# Calculated estimated Vickers hardness, elastic constant C12 and longitudinal speed of sound for crystals of space group I-4m2

For 13 crystals of space group I-4m2, the table gives the estimated Vickers hardness, elastic constant C12 and longitudinal speed of sound calculated with PET-MAD-S 1.6 in UPET.

```
crystal,estimated Vickers hardness (GPa),C12 (GPa),longitudinal speed of sound (km/s)
In3SbAs2,3.52,24.6,3.83
Al2GaSb3,4.04,20.8,4.32
AlGa2Sb3,4.15,19.4,4.13
AlGa4Sb5,4.16,18.9,4.05
Ga2InAs3,5.23,21.9,4.43
Ga2InAsP2,5.87,24.5,5.02
Al2GaAs3,6.02,23.7,5.33
Si4Ge5Sn,6.25,32.4,5.41
Ga2InP3,6.47,26.5,5.47
Al2GaP3,7.24,27.4,6.99
AlGa4P5,7.36,25.9,6.17
AlB2As3,11.66,27.4,6.64
AlB2PN2,24.20,28.6,11.52
```

The table shows a tendency for a higher estimated Vickers hardness to go along with a higher longitudinal speed of sound. AlGa4Sb5 and Al2GaSb3 go against this tendency. The estimated Vickers hardness of AlGa4Sb5 is higher (4.16 GPa against 4.04 GPa), but its longitudinal speed of sound is lower (4.05 km/s against 4.32 km/s). Estimated Vickers hardness ranges from 3.52 GPa for In3SbAs2 to 24.20 GPa for AlB2PN2. The 9 crystals that contain gallium have a mean estimated Vickers hardness of 5.62 GPa, the others one of 11.41 GPa.